**Calculated density of states near the Fermi level and density of crystals of three elements**

The values in the table come from r2SCAN calculations in VASP 6.6.1 and give the density of states near the Fermi level and density of 14 crystals of three elements. We take the mean atomic mass directly from the formula rather than from the calculations.

\begin{tabular}{lrrr}
\hline
crystal & mean atomic mass (u) & DOS within 0.2 eV of the Fermi level (states/eV per atom) & density (g/cm³) \\
\hline
NbCo2Pt (Heusler) & 101.46 & 0.86 & 12.1 \\
AlFe3C (Pm-3m) & 41.31 & 0.76 & 6.3 \\
HfWC2 (Pmm2) & 96.59 & 0.67 & 13.8 \\
InNi2Cu (F-43m) & 73.94 & 0.57 & 9.4 \\
Al2Au2C3 (R3m) & 69.13 & 0.39 & 8.6 \\
InCuPd2 (Heusler) & 97.80 & 0.39 & 10.6 \\
NiRuSi4 (P4/mmm) & 45.35 & 0.35 & 5.4 \\
Nb3CN2 (Immm) & 53.12 & 0.34 & 8.0 \\
TiAlAs (Fdd2) & 49.92 & 0.32 & 5.3 \\
CuSbTe2 (R-3m) & 110.13 & 0.31 & 7.1 \\
SrTaO3 (I4/mcm) & 63.31 & 0.24 & 8.0 \\
Li2MgPb (Heusler) & 61.35 & 0.22 & 5.3 \\
Sc2GaP3 (P-6m2) & 42.09 & 0.20 & 3.8 \\
MnCdTe2 (P-3m1) & 105.64 & 0.07 & 6.6 \\
\hline
\end{tabular}

- Crystals with a higher density tend to have a higher density of states near the Fermi level as well, though the relation is not strict.
- An exception is SrTaO3: its density of 8.0 g/cm³ is higher than that of NiRuSi4 (5.4 g/cm³), while its density of states near the Fermi level of 0.24 states/eV per atom is lower than that of NiRuSi4 (0.35 states/eV per atom).
- Al2Au2C3 and AlFe3C form a further exception: Al2Au2C3 has the higher density (8.6 g/cm³ against 6.3 g/cm³), yet its density of states near the Fermi level of 0.39 states/eV per atom is lower than the 0.76 states/eV per atom of AlFe3C.
- NbCo2Pt has the highest density of states near the Fermi level in the table, 0.86 states/eV per atom, and MnCdTe2 has the lowest, 0.07 states/eV per atom.